**Calculated values: elastic constant C12, elastic constant C11 and density of crystals of three elements**

We calculated the elastic constant C12, elastic constant C11 and density of 6 crystals of three elements with PBE+D3(BJ) in VASP. The table collects the results.

```
crystal	structure	C12 (GPa)	C11 (GPa)	density (g/cm³)
GeSeS	P-3m1	49	122.31	4.89
Re2Se3S	P-3m1	-13	114.31	9.65
ZrSnTe	P4/nmm	76	151.72	7.87
Be3CS	P3m1	94	288.23	2.33
LiMgF3	cubic perovskite	33	164.30	2.52
Hf2TiSe6	P-3m1	22	115.43	7.06
```

In general, the density is lower for crystals whose elastic constant C11 is higher. Against this tendency, ZrSnTe has a higher elastic constant C11 than GeSeS (151.72 GPa and 122.31 GPa) and still a higher density (7.87 g/cm³ and 4.89 g/cm³). The density ranges from 2.33 g/cm³ for Be3CS to 9.65 g/cm³ for Re2Se3S. The 3 crystals that contain selenium have a mean density of 7.20 g/cm³, the others one of 4.24 g/cm³.